Computed values of elastic constant C11 and density across crystals of four elements

The following table contains 9 crystals of four elements. For each, the elastic constant C11 and density were computed with PET-OMat-S in UPET 0.3.1.

| crystal | C11 (GPa) | density (g/cm³) |
|---|---|---|
| MnInNiIr (F-43m) | 155.8 | 11.7 |
| Hf2VCN2 (P3m1) | 450.3 | 11.3 |
| GaPb2SbO6 (P4/mmm) | 270.5 | 8.9 |
| CrFeCu4Ge2 (R-3m) | 165.5 | 7.9 |
| Mn3Co3AsP2 (P-62m) | 267.3 | 7.4 |
| ZnAu2GeTe4 (I-4) | 60.4 | 7.0 |
| MgZnHgTe3 (P3m1) | 59.4 | 5.5 |
| Zn2SnSbP (P4mm) | 47.0 | 5.3 |
| Rb2AlTlCl6 (P4/mmm) | 34.7 | 3.1 |

No crystal in the table exceeds the density of MnInNiIr, which is 11.7 g/cm³, and none falls below that of Rb2AlTlCl6, which is 3.1 g/cm³. Crystals with a higher elastic constant C11 tend to have a higher density as well, although the relation is not strict. One departure from the trend concerns GaPb2SbO6 and MnInNiIr. With an elastic constant C11 of 270.5 GPa, GaPb2SbO6 lies above MnInNiIr at 155.8 GPa, but its density, 8.9 g/cm³, is lower than that of MnInNiIr, 11.7 g/cm³. Averaged over the 3 crystals that contain zinc, the density is 5.9 g/cm³. For the others, the average is 8.4 g/cm³.